## Volume per atom and density for a set of crystals of space group P-42m

The volume per atom and density of 10 crystals of space group P-42m were obtained from PBE calculations run in VASP 6.6.1, and the results are tabulated here. Unlike the other columns, the mean atomic mass followed directly from the chemical formula.

```
crystal	volume per atom (Å³)	density (g/cm³)	mean atomic mass (u)
BeTe6	36.29	5.06	111
Zr2HfSe4	27.53	5.83	97
Si4Se3	24.09	3.44	50
Be4Se3	20.44	3.17	39
In2GeO4	17.38	5.00	52
Hf4F3	17.25	10.60	110
Hf4H3	14.09	12.07	102
ZrSi3O8	12.86	3.27	25
HfSi2B4	11.00	5.99	40
Be8H	7.68	1.76	8
```

The density ranged from 1.76 g/cm³ for Be8H to 12.07 g/cm³ for Hf4H3. In most cases, a higher density went with a higher mean atomic mass. One counterexample was Hf4H3, whose density of 12.07 g/cm³ was higher than that of BeTe6, at 5.06 g/cm³. Its mean atomic mass, 102 u, was nevertheless lower than the 111 u found for BeTe6. The atoms of BeTe6 were heavier than those of Hf4H3, yet BeTe6 was the less dense crystal. The reason was its larger volume per atom, 36.29 Å³ compared with 14.09 Å³. The 4 crystals that contain hafnium had a mean density of 8.62 g/cm³, the others one of 3.62 g/cm³.